### Point defects in crystals that contain nickel compared by maximum atomic spin moment and density of states near the Fermi level

For 7 point defects in crystals that contain nickel, the maximum atomic spin moment and density of states near the Fermi level were computed at the BEEF-vdW level with VASP. The table gives the results. All crystals entered the calculations in structures previously relaxed with r2SCAN.

```
crystal	crystal structure	defect	max. spin moment of an atom (μB)	DOS within 0.4 eV of the Fermi level (states/eV per atom)
Ni8Ge	I4/mmm	H interstitial, cell of 28 atoms	0.369	1.31
CoNi9Pd2	P4/mmm	Ni vacancy (site 2 of 4), cell of 47 atoms	1.823	1.39
Al6Co3NiRu2	Pmmm	Al-on-Co antisite (site 1 of 2), cell of 24 atoms	0.415	0.41
MnNi3	Cu3Au type	Pt-doped, cell of 32 atoms	3.335	1.05
FeNiPt2	P4/mmm	Co-doped, cell of 32 atoms	3.149	0.96
FeNi3	Cu3Au type	Al-doped, cell of 32 atoms	2.896	0.92
Ni3Pt	Cu3Au type	Cu-doped, cell of 32 atoms	0.661	1.45
```

Sorting the crystals by density of states near the Fermi level gives no recognizable pattern in the maximum atomic spin moment. Cu-doped Ni3Pt reaches the highest density of states near the Fermi level in the table (1.45 states/eV per atom), while the Al-on-Co antisite in Al6Co3NiRu2 has the lowest (0.41 states/eV per atom).